The table lists 10 point defects in crystals that contain tin. For each, the distance to the site's neighbours and change in volume per atom come from PBE calculations run in VASP.

| crystal | crystal structure | defect | mean distance to neighbours (Å) | change in volume (%) |
|---|---|---|---|---|
| Au5Sn | R32 | 20% Pd | 2.954 | -3.06 |
| GeSn | wurtzite | 25% Sb | 2.909 | 7.56 |
| V6SnSb | Pm-3 | Bi-doped, cell of 32 atoms | 2.812 | 0.48 |
| Si5Sn3 | Pm | 10% B | 2.247 | -5.62 |
| Si6SnC7 | R3m | 4.76% N | 1.941 | -0.44 |
| HfZn2SnO6 | R3 | 25% Ag | 2.224 | 2.42 |
| SnPb3S4 | P4/mmm | 6.25% I | 3.230 | 2.80 |
| Ge4SnTe5 | Cm | 10% Bi | 3.092 | 0.68 |
| SiSn | Pmm2 | 6.25% As | 2.618 | -0.85 |
| Sn4PbSe5 | I4/mmm | 20% As | 2.979 | -2.58 |

The distance to the site's neighbours ranges from 1.941 Å for Si6SnC7 with 4.76% N to 3.230 Å for SnPb3S4 with 6.25% I. In this table the change in volume per atom and the distance to the site's neighbours show no clear relation. Of the crystals, 3 contain silicon. Their mean distance to the site's neighbours is 2.269 Å, that of the others 2.886 Å.